For 12 crystals that contain iridium I computed the Fermi velocities with r2SCAN+rVV10 in VASP 6.6.1. The table gives the results. The mean atomic mass is not a calculated result but follows from the formula.

| crystal | structure | mean atomic mass (u) | mean Fermi velocity (×10⁵ m/s) |
|---|---|---|---|
| IrPb | NiAs type | 199.71 | 6.933 |
| PtIr | R-3m | 193.65 | 5.047 |
| HfIr3 | Cu3Au type | 188.79 | 5.180 |
| NbIr3 | Cu3Au type | 167.39 | 6.439 |
| ZrIr3 | Cu3Au type | 166.97 | 5.279 |
| IrRu2 | CdI2 type | 131.45 | 6.132 |
| CuIr | P4/mmm | 127.88 | 3.514 |
| LiIr2Sn | Heusler | 127.52 | 10.408 |
| TaCo2Ir | P4/mmm | 122.76 | 3.510 |
| Al2Ir | I4/mmm | 82.06 | 5.683 |
| Al3Ir | Cu3Au type | 68.29 | 9.888 |
| Al3Ir | Pmm2 | 68.29 | 5.039 |

In this table I see no clear relation between the mean atomic mass and the Fermi velocity. LiIr2Sn has the highest Fermi velocity in the table (10.408 ×10⁵ m/s), and TaCo2Ir has the lowest Fermi velocity (3.510 ×10⁵ m/s). The mean atomic mass hardly separates CuIr (127.88 u) from LiIr2Sn (127.52 u), but the Fermi velocity does, at 3.514 ×10⁵ m/s and 10.408 ×10⁵ m/s.